Results for crystals that contain strontium: band gap and effective electron mass

Below are the band gap and effective electron mass of 10 crystals that contain strontium. They were calculated, not measured. The method was LAK, and the program was VASP 6.6.1. The crystal structures had been relaxed with r2SCAN before these calculations.

| crystal | structure | band gap (eV) | electron mass (mₑ) |
|---|---|---|---|
| Sr3Ga2O6 | I4/mmm | 1.940 | 0.4 |
| SrAgSF | P4/nmm | 2.030 | 0.4 |
| SrHfSi3O9 | P-6c2 | 5.225 | 0.5 |
| Sr2ZrHfO6 | Pmm2 | 4.259 | 0.6 |
| Sr2Cl2O | Cmmm | 3.797 | 0.6 |
| BaSrZr2O6 | Pmma | 4.078 | 0.6 |
| SrCaTi2O6 | P4/mmm | 2.506 | 0.6 |
| Ba2SrTi3O9 | P-3m1 | 2.364 | 0.7 |
| SrZrAl2O6 | I-42m | 3.317 | 1.2 |
| Sr2HfTiO6 | Pmm2 | 2.832 | 1.4 |

SrHfSi3O9 has the largest band gap of the table, 5.225 eV. Sr3Ga2O6 has the smallest, 1.940 eV. No clear tendency links the effective electron mass to the band gap here. Taken together, the 3 crystals that contain hafnium average 4.105 eV in band gap. The remaining crystals average 2.862 eV.